Calculations with PET-OMat-S in UPET 0.3.1 yield the Poisson's ratio, density and Debye temperature of the 11 crystals of space group Cm that contain germanium in the table.

```
crystal        Poisson's ratio  density (g/cm³)  elastic Debye temperature (K)
Na3LiGe8N12               0.25            4.628                            589
NbW2Si5Ge                 0.20            8.674                            550
Si7GeSnC3                 0.27            3.782                            519
Si7Ge4Sn                  0.22            3.712                            425
ZrHfSi3Ge                 0.24            6.932                            420
TiNbSiGe                  0.31            6.191                            395
Si4Ge5Sn                  0.22            4.221                            374
HfTaSi3Ge                 0.29            8.857                            360
Si4Ge3SnPbC3              0.33            5.391                            320
Li4Al2Ga4GeSn             0.31            4.059                            269
SiGe5Sn6                  0.24            5.141                            248
```

The density ranges from 3.712 g/cm³ for Si7Ge4Sn to 8.857 g/cm³ for HfTaSi3Ge. The Poisson's ratio does not follow the density in any clear way here. Averaged over the 6 crystals that contain tin, the density is 4.384 g/cm³, against 7.056 g/cm³ for the rest.

These calculations say nothing about whether all the crystals can be made. Some of them exist only on paper.